For 16 crystals of space group Pmmm that contain silicon we have calculated the density, Debye temperature and Poisson's ratio with PET-OMat-S, using UPET 0.3.1, and the results are collected in the following table.

```
crystal     density (g/cm³)  elastic Debye temperature (K)  Poisson's ratio
TiIrSi2               8.864                         273.22             0.41
W2SiGe               12.741                         288.01             0.37
TaCoSi2               9.226                         299.76             0.39
Hf2TiTaSi4            8.771                         300.45             0.35
Ta2SiGe              11.659                         327.22             0.31
Ta4Si3Ge             11.309                         342.30             0.30
ZrTiSi2               4.918                         347.19             0.36
ZrTa3Si4              9.432                         350.44             0.31
HfNbSi2               8.102                         350.83             0.32
TaNbSi2               8.600                         393.36             0.30
ZrNbSi2               5.844                         394.18             0.33
HfTi2V2Si3            6.418                         395.32             0.33
Ti2ZnSi               5.246                         396.24             0.34
Ta3Si5                9.169                         426.28             0.26
Ti3NbSi4              4.806                         456.28             0.33
Ti8Si7Ge              4.542                         463.02             0.31
```

The density spans a range from 4.542 g/cm³ for Ti8Si7Ge up to 12.741 g/cm³ for W2SiGe. A higher density mostly goes together with a lower Debye temperature in this table, although some crystals depart from this.

Ta3Si5 is an exception: its density is higher than that of ZrTiSi2 (9.169 g/cm³ against 4.918 g/cm³), yet its Debye temperature is higher, 426.28 K against 347.19 K. The 7 crystals that contain titanium have a mean density of 6.224 g/cm³, the others one of 9.565 g/cm³. The density of Hf2TiTaSi4 (8.771 g/cm³) is close to that of TaNbSi2 (8.600 g/cm³). Their Debye temperature, however, differs clearly, 300.45 K against 393.36 K.